The following table gives calculated mean nearest-neighbour distance and surface energy for 19 films with (100) faces. The calculations used r2SCAN and were carried out in VASP 6.6.1.

| crystal | crystal structure | film | mean nearest-neighbour distance (Å) | surface energy (J/m²) |
|---|---|---|---|---|
| BaMgSi(100) | P4/nmm | 4.6 Å | 2.84 | 0.6 |
| ZrAl3(100) | I4/mmm | 8.0 Å | 2.82 | 1.8 |
| SrPd2As2(100) | I4/mmm | 8.7 Å | 2.61 | 0.8 |
| GaIn4As5(100) | I-4 | 19.0 Å | 2.58 | 0.9 |
| RuRe3(100) | Imm2 | 6.8 Å | 2.57 | 3.5 |
| Sc2AlSi2(100) | P4/mbm | 19.6 Å | 2.55 | 1.5 |
| W2MoSi4Ge2(100) | Fmm2 | 6.9 Å | 2.54 | 2.1 |
| ZrTiPt2Si2(100) | Pmn2_1 | 3.8 Å | 2.53 | 2.2 |
| HfSiSe(100) | P4/nmm | 3.6 Å | 2.53 | 1.0 |
| Cu2Pt(100) | P2_1/m | 8.9 Å | 2.48 | 1.9 |
| PtRu(100) | Pmn2_1 | 4.1 Å | 2.47 | 2.5 |
| AlGa4As5(100) | Imm2 | 8.1 Å | 2.43 | 0.8 |
| Pt2SiGe(100) | Pmn2_1 | 5.4 Å | 2.41 | 1.4 |
| FeS2(100) | Pnnm | 6.6 Å | 2.12 | 2.0 |
| Cd2Sn3O8(100) | C2/m | 10.6 Å | 2.07 | 0.6 |
| Hf2N2O(100) | C2/m | 4.4 Å | 2.03 | 2.1 |
| Sr2MgWO6(100) | I4/m | 8.2 Å | 1.99 | 1.5 |
| Ta2ZnO6(100) | P4_2/mnm | 9.5 Å | 1.91 | 1.1 |
| TaAlO4(100) | C2/m | 11.6 Å | 1.86 | 1.7 |

RuRe3(100) and W2MoSi4Ge2(100) are close in mean nearest-neighbour distance, at 2.57 Å and 2.54 Å, while their surface energy differs noticeably: 3.5 J/m² for RuRe3(100), 2.1 J/m² for W2MoSi4Ge2(100). The mean nearest-neighbour distance and the surface energy of these crystals do not follow each other in any clear way.